### A table of electron affinity, band gap and ionisation energy for films with (110) faces that contain oxygen

We start with a table of 18 films with (110) faces that contain oxygen. Its columns show the electron affinity, band gap and ionisation energy, each calculated with SIESTA at the PBE level. These calculations start from crystal structures that had been relaxed with another method, namely PBEsol.

```
crystal         crystal structure    film  electron affinity (eV)  band gap (eV)  ionisation energy (eV)
SiCO4(110)                 C222_1  13.3 Å                   5.623            2.9                   8.503
SiGeO4(110)                I4_1md   6.5 Å                   5.544            2.9                   8.410
GeO2(110)                  C222_1   4.4 Å                   4.639            3.5                   8.110
SiO2(110)                  rutile  11.9 Å                   4.051            3.9                   7.964
HfSiO4(110)              I4_1/amd   9.3 Å                   3.296            4.5                   7.788
TiO2(110)                    C2/m   3.6 Å                   4.153            3.2                   7.363
Mg2As2O7(110)                C2/m  15.3 Å                   4.003            3.4                   7.357
LuNbO4(110)              I4_1/amd   5.0 Å                   3.437            3.8                   7.209
ZnBe3O4(110)                 Amm2   6.4 Å                   3.342            2.7                   6.073
AlGaO3(110)                  C2/m  11.6 Å                   3.866            1.9                   5.811
WSiO4(110)                 I4_1md   4.3 Å                   5.135            0.7                   5.791
ZrHfO4(110)                I4_1/a   5.4 Å                   2.242            2.9                   5.111
Mg2ZnSnO4(110)               I4mm   8.7 Å                   2.673            2.0                   4.683
Mg2ZnCdO4(110)               P4mm   8.8 Å                   3.306            1.3                   4.651
VCrO4(110)                   Cmcm   9.2 Å                   4.411            0.2                   4.616
Mg3ZnO4(110)               P4/mmm   6.3 Å                   1.992            2.6                   4.607
MgO(110)                rock salt  11.9 Å                   2.166            2.2                   4.348
Ca3CdO4(110)               P4/mmm   9.5 Å                   1.720            2.1                   3.776
```

- Of the crystals in the table, SiCO4(110) has the largest electron affinity, at 5.623 eV, and Ca3CdO4(110) has the smallest, at 1.720 eV.
- Broadly speaking, where the ionisation energy is higher, the electron affinity is larger as well.
- Not every pair follows this. The electron affinity of HfSiO4(110) (3.296 eV) is smaller than that of VCrO4(110) (4.411 eV), even though HfSiO4(110) has a higher ionisation energy, 7.788 eV against 4.616 eV.
- The 5 crystals that contain silicon have a mean electron affinity of 4.730 eV, while the rest have a mean of 3.227 eV.